Crystals that contain tungsten: minimum optical phonon frequency and formation energy

For 7 crystals that contain tungsten, the table gives the minimum optical phonon frequency and formation energy that VASP yields at the PBEsol level.

| crystal | min. optical phonon at Γ (cm⁻¹) | formation energy (eV/atom) |
|---|---|---|
| WO3 (P4/ncc) | -123.7 | -2.2088 |
| WSi2 (Fddd) | 160.5 | -0.3265 |
| WMoSi4 (Cmmm) | 175.8 | -0.5272 |
| NbWMo2 (P2/m) | 160.3 | -0.0734 |
| NiW (Pmma) | 56.6 | 0.0150 |
| WMo2 (Fmmm) | 131.9 | -0.0021 |
| CuW (P4/nmm) | 83.1 | 0.3500 |

The table places CuW at the top in formation energy, with 0.3500 eV/atom, and WO3 at the bottom, with -2.2088 eV/atom. Sorting by the formation energy leaves the minimum optical phonon frequency without any clear pattern. We report imaginary phonon frequencies as negative values in the table. Any such value means that the structure is not stable in this form.